Band gap and density of crystals of space group R-3m that contain tellurium

Here are 8 crystals of space group R-3m that contain tellurium. The columns show band gap and density. These are calculated values. The method is PBE, and the program is the unnamed code. The mean atomic mass is not a calculated result. It follows from the formula.

\begin{tabular}{lrrr}
\hline
crystal & mean atomic mass (u) & band gap (eV) & density (g/cm³) \\
\hline
K3NaTe2 & 65.91 & 1.24 & 1.61 \\
Na3Te2 & 64.83 & 0.00 & 3.44 \\
Be5Te2 & 42.89 & 0.00 & 4.43 \\
Cd3TeO2 & 82.80 & 0.46 & 4.45 \\
Sr2TeO & 79.71 & 1.11 & 5.00 \\
Sn2Te3O & 106.04 & 0.00 & 5.88 \\
LuAgTe2 & 134.51 & 0.65 & 7.79 \\
PtW5Te & 177.41 & 0.00 & 16.42 \\
\hline
\end{tabular}

The density and the band gap show no clear relation in this table.